For 8 films with (010) faces that contain silicon, the table gives the mean nearest-neighbour distance and surface energy as calculated with r2SCAN in VASP.

| crystal | crystal structure | film | mean nearest-neighbour distance (Å) | surface energy (J/m²) |
|---|---|---|---|---|
| HfPtSi2(010) | Pmn2_1 | 17.1 Å | 2.5246 | 1.9 |
| W3MoSi8(010) | Cmmm | 7.8 Å | 2.5229 | 2.6 |
| VWSi4(010) | Cmmm | 3.9 Å | 2.4581 | 2.4 |
| TiSiO4(010) | Cmmm | 12.6 Å | 1.8018 | 1.2 |
| NiPdSi2(010) | Pmmn | 4.9 Å | 2.3543 | 1.4 |
| PdPtSi2(010) | Pmn2_1 | 5.5 Å | 2.3959 | 1.6 |
| W2Si3Ge(010) | Amm2 | 6.9 Å | 2.5204 | 2.2 |
| Pd2SiGe(010) | Pmc2_1 | 18.5 Å | 2.4510 | 1.6 |

The surface energy ranges from 1.2 J/m² for TiSiO4(010) to 2.6 J/m² for W3MoSi8(010). Crystals with a larger mean nearest-neighbour distance mostly have a higher surface energy as well. The tendency fails for HfPtSi2(010) against VWSi4(010): the mean nearest-neighbour distance of HfPtSi2(010) is larger (2.5246 Å versus 2.4581 Å), and still its surface energy is lower (1.9 J/m² versus 2.4 J/m²).